The table below lists mean nearest-neighbour distance and density for 11 crystals that contain nitrogen, calculated with LDA in CP2K 2026.2.

| crystal | structure | mean nearest-neighbour distance (Å) | density (g/cm³) |
|---|---|---|---|
| NaNO3 | R-3c | 1.4673 | 2.483 |
| AlB3N4 | P3m1 | 1.5743 | 3.516 |
| GaBSbN | R3m | 1.8379 | 6.122 |
| Ga3AlN4 | P3m1 | 1.9126 | 5.532 |
| InAlN2 | Pca2_1 | 1.9390 | 5.686 |
| Sc5AlN6 | P31m | 2.0328 | 3.773 |
| AlGaIn2AsN3 | Amm2 | 2.0486 | 5.929 |
| Al5As2P2N | R3m | 2.2293 | 3.191 |
| Zr3CN | R3c | 2.2460 | 6.978 |
| YScIn2N4 | P-1 | 2.2654 | 7.017 |
| Zr2AsN | P4/mmm | 2.5005 | 7.180 |

The table shows a tendency for density to be higher where mean nearest-neighbour distance is larger. Al5As2P2N and GaBSbN do not fit this pattern. Mean nearest-neighbour distance is larger for Al5As2P2N (2.2293 Å against 1.8379 Å), while its density is lower (3.191 g/cm³ against 6.122 g/cm³). Al5As2P2N (mean nearest-neighbour distance 2.2293 Å, density 3.191 g/cm³) and Zr3CN (mean nearest-neighbour distance 2.2460 Å, density 6.978 g/cm³) match closely in mean nearest-neighbour distance but not in density. The highest density in the table belongs to Zr2AsN at 7.180 g/cm³, the lowest to NaNO3 at 2.483 g/cm³. Calculated volumes with LDA usually fall slightly below measured ones. Densities are correspondingly slightly too high. Some of these crystals exist only on paper. Calculations of this kind cannot show whether all of them can be made.